# Computed maximum atomic spin moment and volume per atom of crystals that contain lead

The table below collects the maximum atomic spin moment and volume per atom of 10 crystals that contain lead, all of which were calculated at the PBE+U level with VASP 6.6.1.

| crystal | structure | max. spin moment of an atom (μB) | volume per atom (Å³) |
|---|---|---|---|
| Mn4Pb2O9F2 | C2/m | 3.2 | 12.01 |
| CrTlPbF6 | P-31c | 2.9 | 17.53 |
| Nb2CoPb3O9 | Cm | 2.7 | 14.19 |
| Nb2NiPb2O8 | P2_1/m | 1.8 | 17.03 |
| Ni2Pb3O8 | C2 | 1.8 | 13.14 |
| V6PbO15 | Cm | 1.0 | 12.96 |
| BaV4Pb3O12 | R-3 | 1.0 | 12.42 |
| VPbSbO5 | P-1 | 0.0 | 17.10 |
| V2ZnPb2O8 | Cmce | 0.0 | 15.81 |
| LiCoPbO4 | Imma | 0.0 | 12.05 |

Of the crystals in the table, CrTlPbF6 has the largest volume per atom, at 17.53 Å³, while Mn4Pb2O9F2 has the smallest, at 12.01 Å³. No consistent connection between the volume per atom and the maximum atomic spin moment emerges from these data. With almost matching volumes per atom of 17.03 Å³ and 17.10 Å³, Nb2NiPb2O8 and VPbSbO5 nonetheless differ distinctly in maximum atomic spin moment (1.8 μB versus 0.0 μB).